**Data brief: Young's modulus, minimum optical phonon frequency and maximum zone-centre phonon frequency without LO shift of crystals that contain silicon**

The table lists Young's modulus, minimum optical phonon frequency and maximum zone-centre phonon frequency without LO shift for 9 crystals that contain silicon. All values were calculated with CHGNet 0.3.0 in the chgnet package.

```
crystal	structure	Young's modulus (GPa)	min. optical phonon at Γ (cm⁻¹)	max. phonon at Γ, no LO shift (cm⁻¹)
WSi3Pb3O12	R3	22.27	34.48	907.0
Si5Ge3	Amm2	21.27	48.51	341.4
FeSi	P2_13	81.54	70.36	216.4
Hf2WSiO8	P2	162.11	78.62	725.7
Hf2SiPbO8	P2	202.59	78.74	749.3
Ni3Si	Cu3Au type	127.99	111.70	247.0
SnSiO4	Cmmm	224.33	118.24	793.7
Si3N4	P6_3/m	239.20	138.84	939.0
SiO2	rutile	358.31	193.12	875.4
```

The trend is positive. A higher Young's modulus usually comes with a higher minimum optical phonon frequency. Compare WSi3Pb3O12 with Si5Ge3. The Young's modulus of WSi3Pb3O12 is higher, at 22.27 GPa against 21.27 GPa. The minimum optical phonon frequency of WSi3Pb3O12 is lower, at 34.48 cm⁻¹ against 48.51 cm⁻¹. This breaks the trend. At the top of the Young's modulus range is SiO2, with 358.31 GPa. At the bottom is Si5Ge3, with 21.27 GPa.